# Comparing band gaps across crystals that contain oxygen

To get a feel for how such data can be read, we start from a table of 16 crystals that contain oxygen. Their band gaps were calculated with LDA in GPAW 26.7.0. It is important to know that the atomic positions and cell shapes came from an earlier relaxation with r2SCAN. The values of mean atomic mass are not outcomes of the calculations but follow from the formula of each crystal.

```
crystal     structure  mean atomic mass (u)  band gap (eV)
ZrSnPb2O6      P4/mmm                    72            2.2
TlMo2BiO6        Pmm2                    70            0.0
Hf4ZnCdO10       Amm2                    66            3.5
Ba2HfNbO6       Fm-3m                    64            0.0
Hf3TiO8         P-43m                    59            3.4
ZrHfO4           C2/m                    56            4.0
Na2SnPbO4       P-6m2                    54            0.0
InSnO4          I-4m2                    50            0.0
Lu2Si2O7         C2/m                    47            4.5
Ge3PbO8          C2/m                    46            0.4
BaHfSi3O9       P-6c2                    39            4.6
ZrGeO4         P4/nbm                    38            3.5
TiRuO4        P-42_1m                    35            0.0
LuScSi2O7        C2/c                    35            4.3
GeO2           P3_221                    35            3.4
MgGe2O5           P-1                    31            2.6
```

Knowing the band gap of a crystal in this table does not tell us much about its mean atomic mass, since the two show no clear relation here. The mean band gap is 4.5 eV for the 3 crystals that contain silicon and 1.8 eV for the crystals that remain.